## Calculated transverse speed of sound, elastic constant C12 and entropy at 298 K for crystals that contain cadmium

This table covers 9 crystals that contain cadmium. Listed are transverse speed of sound, elastic constant C12 and entropy at 298 K, calculated at the PET-OMAD-S level with UPET 0.3.1.

```
crystal           transverse speed of sound (km/s)  C12 (GPa)  entropy at 298 K (J/(K·mol of atoms))
Cd4Te3Se (P-4m2)                               1.5       24.7                                  46.59
CdHgS2 (R3m)                                   1.6       48.9                                  40.07
Cd2SeS (P3m1)                                  1.7       47.4                                  40.08
CdPb2S3 (P-3m1)                                1.8       47.2                                  43.41
CdS (P6_3mc)                                   1.8       52.9                                  36.63
CdF2 (fluorite)                                2.1       71.2                                  28.54
Cd2SnS3 (P-3m1)                                2.2       51.0                                  39.94
CdSnO3 (R-3)                                   2.4      134.6                                  22.57
CdCO3 (R-3c)                                   2.7       97.0                                  19.59
```

Elastic constant C12 and entropy at 298 K tend to move in opposite directions: where elastic constant C12 is higher, entropy at 298 K is usually lower. An exception: CdSnO3 has an elastic constant C12 of 134.6 GPa against 97.0 GPa for CdCO3, so the higher value, but an entropy at 298 K of 22.57 J/(K·mol of atoms) against 19.59 J/(K·mol of atoms), which is higher. The 5 crystals that contain sulfur have a mean elastic constant C12 of 49.5 GPa. The others average 81.9 GPa.